Using UPET 0.3.1 with PET-OMAD-S, I calculated the density, volume per atom, Young's modulus and minimum optical phonon frequency of 12 crystals that contain zirconium, as listed below.

| crystal | structure | density (g/cm³) | volume per atom (Å³) | Young's modulus (GPa) | min. optical phonon at Γ (cm⁻¹) |
|---|---|---|---|---|---|
| ZrTaN2 | Pmma | 11.319 | 11.01 | 394.6 | 112.1 |
| Lu3ZrN4 | Pm-3m | 11.289 | 12.36 | 389.4 | 144.5 |
| ZrHf2C3 | Immm | 10.803 | 12.41 | 371.1 | 134.4 |
| Zr2WMoN4 | Cm | 9.835 | 10.94 | 410.7 | 141.3 |
| Zr3Pd5 | P4/mmm | 9.769 | 17.12 | 110.9 | 57.9 |
| ZrHfGa | Ima2 | 9.671 | 19.43 | 136.6 | 78.8 |
| Zr2Al3Tl3 | P-4m2 | 9.011 | 20.19 | 84.0 | 61.5 |
| ZrNb3CN3 | Amm2 | 7.995 | 11.01 | 364.7 | 71.9 |
| Zr2CuSe4 | spinel | 5.952 | 22.39 | 49.6 | 66.8 |
| Zr2Al3Ga3 | I-4m2 | 5.866 | 16.72 | 169.0 | 103.8 |
| ZrGeC2 | P3m1 | 5.517 | 14.14 | 131.6 | 106.3 |
| ZrSiC2 | R3m | 4.502 | 13.22 | 147.1 | 141.6 |

In terms of Young's modulus, Zr2WMoN4 was at the top with 410.7 GPa and Zr2CuSe4 at the bottom with 49.6 GPa. The Young's modulus and the volume per atom tended to move in opposite directions: where the Young's modulus was higher, the volume per atom was mostly smaller. This did not hold for Lu3ZrN4 compared with ZrNb3CN3. With a higher Young's modulus of 389.4 GPa against 364.7 GPa, Lu3ZrN4 still had a larger volume per atom, 12.36 Å³ against 11.01 Å³. The 4 crystals that contain nitrogen had a mean Young's modulus of 389.9 GPa, against 150.0 GPa for the rest.